## Computed degree of spin polarisation near the Fermi level, maximum atomic spin moment and Fermi velocity of some crystals that contain iron

Here we compare 10 crystals that contain iron by their degree of spin polarisation near the Fermi level, maximum atomic spin moment and Fermi velocity. The values are not measured but calculated, with PBE in CP2K. The crystal structures had been relaxed beforehand with another method, PBEsol.

| crystal | degree of spin polarisation (%) | max. spin moment of an atom (μB) | mean Fermi velocity (×10⁵ m/s) |
|---|---|---|---|
| TiVFe2 (P4/mmm) | 62 | 0.79 | 2.76 |
| Fe2NF (R-3m) | 42 | 1.60 | 2.36 |
| Fe2AsBr (P-6m2) | 34 | 2.30 | 2.19 |
| FeMo (Cmme) | 4 | 2.39 | 4.57 |
| FeNi3 (Cmmm) | 69 | 2.64 | 2.98 |
| FeCoPt (P3m1) | 68 | 2.86 | 2.84 |
| FePt (R-3m) | 51 | 2.94 | 4.62 |
| FePd (P4/mmm) | 55 | 3.03 | 4.92 |
| FePt3 (Cmmm) | 33 | 3.20 | 3.84 |
| FeNiPdRh (Pmmm) | 10 | 3.30 | 3.83 |

Looking down the column for maximum atomic spin moment, we find the largest value for FeNiPdRh (3.30 μB) and the smallest for TiVFe2 (0.79 μB). Crystals with a larger maximum atomic spin moment mostly have a higher Fermi velocity as well. An exception is FeNiPdRh: its maximum atomic spin moment is larger than that of FePt (3.30 μB against 2.94 μB), yet its Fermi velocity is lower (3.83 ×10⁵ m/s against 4.62 ×10⁵ m/s). Fe2AsBr and TiVFe2 also run against the tendency. Although the maximum atomic spin moment of Fe2AsBr is larger (2.30 μB, compared with 0.79 μB for TiVFe2), its Fermi velocity is lower, at 2.19 ×10⁵ m/s as opposed to 2.76 ×10⁵ m/s. Among the crystals listed, 3 contain platinum. Their maximum atomic spin moment averages 3.00 μB, compared with 2.29 μB for the others.